This table covers 8 crystals with the rock-salt structure that contain selenium. For each, the density and mean nearest-neighbour distance were computed with MS2. VASP 6.6.1 was used.

| crystal | density (g/cm³) | mean nearest-neighbour distance (Å) |
|---|---|---|
| PbSe | 8.2 | 3.0684 |
| CdSe | 7.0 | 2.8328 |
| LaSe | 6.5 | 3.0320 |
| SnSe | 6.2 | 2.9866 |
| GeSe | 5.8 | 2.7911 |
| BaSe | 4.9 | 3.3119 |
| SrSe | 4.5 | 3.1338 |
| CaSe | 3.8 | 2.9733 |

The density and the mean nearest-neighbour distance are not related in any clear way here.